Each row gives the calculated electron affinity and band gap of one of 12 films with (010) faces (r2SCAN, GPAW). Each structure was first relaxed with PBEsol.

```
crystal           crystal structure                              film  electron affinity (eV)  band gap (eV)
Si3Ge(010)                     Imm2                   6.4 Å, H-capped                    3.48          1.325
Zn2Cd2TeSe3(010)                 Cm                             6.3 Å                    3.58          2.263
RbInBr4(010)                 P2_1/c                             7.2 Å                    3.62          3.206
Si3GeH(010)                       –  13 Å, H-capped, H at the surface                    3.78          0.808
Si3Sn(010)                     Fmm2                  19.2 Å, H-capped                    3.80          0.597
Ga3AlN4(010)                     Cm                             4.7 Å                    3.84          1.921
AlGa2AsP2(010)                 Imm2                             7.8 Å                    4.19          1.413
Cd5HgTe3Se3(010)                 Cm                            13.4 Å                    4.33          1.237
Cu2SnS3(010)                     Cc                            11.4 Å                    4.80          0.266
Al5InAs6(010)                    Cm                             6.1 Å                    5.02          0.543
ZnCdF4(010)                    Cmmm                            14.0 Å                    5.09          3.296
GeSnO4(010)                    Cmmm                             9.8 Å                    6.09          1.389
```

At the extremes of electron affinity stand GeSnO4(010) with 6.09 eV and Si3Ge(010) with 3.48 eV. Here band gap and electron affinity vary without a clear connection. Mean electron affinity: 3.69 eV for the 3 crystals that contain silicon, 4.51 eV for the rest. AlGa2AsP2(010) and GeSnO4(010) almost match in band gap (1.413 eV against 1.389 eV). Their electron affinities, 4.19 eV and 6.09 eV, do not.